Computed degree of spin polarisation near the Fermi level, density and net spin moment per atom for crystals that contain manganese

The table lists the degree of spin polarisation near the Fermi level, density and net spin moment per atom of 8 crystals that contain manganese, calculated with PW91 in VASP.

```
crystal  structure  degree of spin polarisation (%)  density (g/cm³)  net moment per atom (μB)
MnAu     CsCl type                            50.08           12.615                      2.03
Mn3InC       Pm-3m                            34.42            8.099                      0.88
Mn3GaC       Pm-3m                            40.09            7.416                      0.79
VMn2Si     Heusler                            42.73            6.899                      0.21
Mn3AlC       Pm-3m                            39.70            6.174                      0.76
MnAl2Co     P4/mmm                            62.92            5.748                      0.38
CsMn2P2     I4/mmm                            68.97            4.701                      0.70
MnWF6          R-3                           100.00            4.464                      0.38
```

A larger net spin moment per atom tended to go with a higher density. CsMn2P2 and VMn2Si went against this tendency. CsMn2P2 had the larger net spin moment per atom (0.70 μB against 0.21 μB), yet its density (4.701 g/cm³) was lower than that of VMn2Si (6.899 g/cm³).